Properties of crystals that contain tellurium: formation energy, density and mean nearest-neighbour distance

For 9 crystals that contain tellurium, the formation energy, density and mean nearest-neighbour distance were calculated with PBE, using GPAW, and are collected in the table. The mean atomic mass is derived from the chemical formula rather than from the calculations.

| crystal | structure | mean atomic mass (u) | formation energy (eV/atom) | density (g/cm³) | mean nearest-neighbour distance (Å) |
|---|---|---|---|---|---|
| ZnCd2Te2Se | P3m1 | 104.06 | −0.512 | 5.49 | 2.67 |
| Mn2InAgTe4 | I-42m | 105.37 | −0.207 | 5.39 | 2.74 |
| CdHg4Te4S | Imm2 | 145.72 | −0.253 | 7.05 | 2.76 |
| Zn2Cd2Te2SeS | Pmm2 | 90.23 | −0.540 | 5.28 | 2.55 |
| Sc2TeO2 | I4/mmm | 49.90 | −2.738 | 5.05 | 2.34 |
| Cd2TeSe | P-4m2 | 107.85 | −0.534 | 5.49 | 2.74 |
| PdTeSe | P2_1/c | 104.33 | −0.248 | 7.50 | 2.59 |
| CdSnTe2 | R-3m | 121.58 | −0.280 | 6.63 | 3.10 |
| LiCuAgTeS3I | P1 | 66.13 | −0.351 | 4.42 | 2.44 |

The mean nearest-neighbour distance ranges from 2.34 Å for Sc2TeO2 to 3.10 Å for CdSnTe2. Crystals with a higher mean atomic mass mostly have a larger mean nearest-neighbour distance as well. One exception is given by CdHg4Te4S and CdSnTe2, with values of mean atomic mass of 145.72 u and 121.58 u and values of mean nearest-neighbour distance of 2.76 Å and 3.10 Å. Here the crystal with the higher mean atomic mass, CdHg4Te4S, has the smaller mean nearest-neighbour distance.

Some of these crystals exist only on paper, and whether all of them can be made is not shown by calculations of this kind.